Calculations with r2SCAN in VASP 6.6.1 gave the density of states near the Fermi level and distance to the site's neighbours of 13 point defects in crystals that contain titanium, which are listed in the table.

| crystal | crystal structure | defect | DOS within 0.4 eV of the Fermi level (states/eV per atom) | mean distance to neighbours (Å) |
|---|---|---|---|---|
| TiB2 | P6/mmm | Mo-doped, cell of 24 atoms | 0.21 | 2.388 |
| Ti3GeC2 | P6_3/mmc | 8.33% B | 0.28 | 2.189 |
| ZrTiN2 | Cmmm | 25% Sn | 0.32 | 2.215 |
| ZrTiSi4 | F222 | Nb-doped, cell of 36 atoms | 0.32 | 2.713 |
| Zr3Ti3C2N4 | Pmm2 | 16.7% Hf | 0.33 | 2.208 |
| Ti2Ta2NbC5 | R3m | 20% P | 0.40 | 2.604 |
| Ti2GeC | P6_3/mmc | 12.5% Si | 0.42 | 2.316 |
| Ti2WMoSi4 | Pmm2 | 6.25% Sb | 0.46 | 2.874 |
| HfTiN | Cmmm | 12.5% Pb | 0.48 | 2.525 |
| Zr3Ti2Si3 | P6_3/mcm | 25% Hf | 0.53 | 2.764 |
| Ti3TaSi4 | Pmmm | 25% Sn | 0.56 | 2.915 |
| Ti3Te2Se2 | Pm | 12.5% Br | 0.64 | 2.744 |
| Ti3Au | Pm-3n | In-doped, cell of 32 atoms | 0.98 | 2.903 |

The distance to the site's neighbours was largest for Ti3TaSi4 with 25% Sn, with 2.915 Å, and smallest for Ti3GeC2 with 8.33% B, with 2.189 Å. Where the density of states near the Fermi level was higher, the distance to the site's neighbours was usually larger too. Ti2GeC with 12.5% Si and Nb-doped ZrTiSi4 went against this tendency. Ti2GeC with 12.5% Si had the higher density of states near the Fermi level (0.42 states/eV per atom against 0.32 states/eV per atom), yet its distance to the site's neighbours (2.316 Å) was smaller than that of Nb-doped ZrTiSi4 (2.713 Å). Zr3Ti3C2N4 with 16.7% Hf and Mo-doped TiB2 formed a further exception. Zr3Ti3C2N4 with 16.7% Hf had the higher density of states near the Fermi level (0.33 states/eV per atom against 0.21 states/eV per atom), yet its distance to the site's neighbours was smaller (2.208 Å against 2.388 Å).